**Table of effective electron mass and minimum direct gap for crystals that contain germanium**

For 14 crystals that contain germanium, the effective electron mass and minimum direct gap were calculated with LDA using Quantum ESPRESSO 7.5, and the results are collected below. All calculations start from structures that had already been relaxed with PBEsol.

| crystal | electron mass (mₑ) | minimum direct gap (eV) |
|---|---|---|
| GeO2 (I-42d) | 0.486 | 3.9 |
| ZrSi4GeN8 (Pm) | 0.784 | 2.6 |
| GeC5 (P3m1) | 0.465 | 2.6 |
| Si2GeSnO8 (Pm) | 0.342 | 2.3 |
| Si4GePbN8 (Pm) | 0.531 | 1.6 |
| SiGeN2O (Cm) | 0.465 | 3.5 |
| GeO2 (P4_12_12) | 0.442 | 3.3 |
| GeC (zinc blende) | 0.327 | 3.5 |
| Si2GeN4 (R3m) | 0.372 | 2.5 |
| SiGeN2O (P2_1) | 0.429 | 3.8 |
| MgGeO3 (R-3) | 0.338 | 4.1 |
| GeSnO4 (C2) | 0.486 | 2.4 |
| MgGeO3 (Pnma) | 0.390 | 3.1 |
| SiGeO4 (C2) | 0.617 | 4.0 |

No clear link between the effective electron mass and the minimum direct gap shows up in these results. The largest effective electron mass belongs to ZrSi4GeN8, and the smallest to GeC. With an effective electron mass of 0.342 mₑ, Si2GeSnO8 is very close to MgGeO3 (R-3) at 0.338 mₑ. In minimum direct gap, however, the two are well apart, at 2.3 eV and 4.1 eV.